## Calculated distance to the site's neighbours and gap between filled and empty levels for point defects in crystals that contain titanium

Using VASP with PBE, we computed the distance to the site's neighbours and gap between filled and empty levels of 11 point defects in crystals that contain titanium. The table summarizes the results.

| crystal | crystal structure | defect | mean distance to neighbours (Å) | gap between filled and empty levels (eV) |
|---|---|---|---|---|
| TiSi2O6 | C2 | 16.7% P | 2.318 | 0.771 |
| HfTiSn2S8 | C2/m | Br-doped, cell of 24 atoms | 2.878 | 0.000 |
| Ba2HfTiO6 | Amm2 | 8.33% N | 2.098 | 0.000 |
| TiAlCu | P3m1 | 11.1% Zn | 2.773 | 0.000 |
| TiSiC2 | P3m1 | Bi-doped, cell of 48 atoms | 2.294 | 0.000 |
| BaSr2Ti3O9 | P-3m1 | 16.7% Ni | 1.933 | 0.832 |
| Ba2SrTi3O9 | Cm | Zr-doped, cell of 30 atoms | 2.051 | 2.290 |
| TiSiO4 | C2 | P-doped, cell of 36 atoms | 2.245 | 1.425 |
| ZrTiPb2O6 | P4mm | 8.33% Cl | 2.563 | 0.000 |
| SrTi2PbO6 | Pmm2 | 8.33% N | 1.972 | 0.628 |
| Li2TiWO6 | R3 | Mo-doped, cell of 40 atoms | 1.950 | 2.744 |

Broadly, a larger gap between filled and empty levels goes with a smaller distance to the site's neighbours in this set. TiSi2O6 with 16.7% P runs against this trend: its gap between filled and empty levels is larger than that of Ba2HfTiO6 with 8.33% N (0.771 eV against 0.000 eV), yet its distance to the site's neighbours, at 2.318 Å, is larger than the 2.098 Å of Ba2HfTiO6 with 8.33% N. For the 8 crystals that contain oxygen, the mean gap between filled and empty levels is 1.086 eV, compared with 0.000 eV for all other entries.